**The mean nearest-neighbour distance, Young's modulus and Poisson's ratio of crystals of space group Pm**

This table brings together 10 crystals of space group Pm and reports their mean nearest-neighbour distance, Young's modulus and Poisson's ratio, which we compute with MACE-MPA-0 in MACE.

\begin{tabular}{lrrr}
\hline
crystal & mean nearest-neighbour distance (Å) & Young's modulus (GPa) & Poisson's ratio \\
\hline
Mg3Zn4CdTe8 & 2.7331 & 42.27 & 0.3220 \\
Ni4SiSn3 & 2.4533 & 90.45 & 0.3465 \\
CaHfTiPbO6 & 2.0344 & 124.42 & 0.3266 \\
Ta4NbW3C4 & 2.1514 & 303.37 & 0.3274 \\
Al4CoNiPt2 & 2.4659 & 174.20 & 0.3256 \\
Fe2Ni5Pd4Pt & 2.5686 & 195.46 & 0.3258 \\
TiCoPt2Si4 & 2.3916 & 164.39 & 0.3333 \\
GaIn5SbAs4P & 2.6281 & 55.54 & 0.3157 \\
Sc2Zn2AlGaO8 & 1.9587 & 167.26 & 0.3288 \\
Zr2TiMoSi4 & 2.5243 & 229.02 & 0.2534 \\
\hline
\end{tabular}

Of all entries, Mg3Zn4CdTe8 shows the largest mean nearest-neighbour distance (2.7331 Å), while Sc2Zn2AlGaO8 shows the smallest (1.9587 Å). A higher Poisson's ratio usually goes with a smaller mean nearest-neighbour distance, although the trend is not strict. One exception involves Ni4SiSn3 and CaHfTiPbO6. Although Ni4SiSn3 has the higher Poisson's ratio, with 0.3465 against 0.3266, its mean nearest-neighbour distance of 2.4533 Å is larger than that of CaHfTiPbO6, 2.0344 Å. We also find the reverse behaviour for Mg3Zn4CdTe8 and Zr2TiMoSi4: the Poisson's ratio of Mg3Zn4CdTe8 (0.3220) is higher than that of Zr2TiMoSi4 (0.2534), but the mean nearest-neighbour distance of Mg3Zn4CdTe8 (2.7331 Å) is larger than that of Zr2TiMoSi4 (2.5243 Å). Fe2Ni5Pd4Pt and Sc2Zn2AlGaO8 have nearly the same Poisson's ratio, 0.3258 and 0.3288, but their mean nearest-neighbour distance differs clearly: 2.5686 Å against 1.9587 Å. The calculations say nothing about whether each of these crystals can be made, and some remain purely on paper.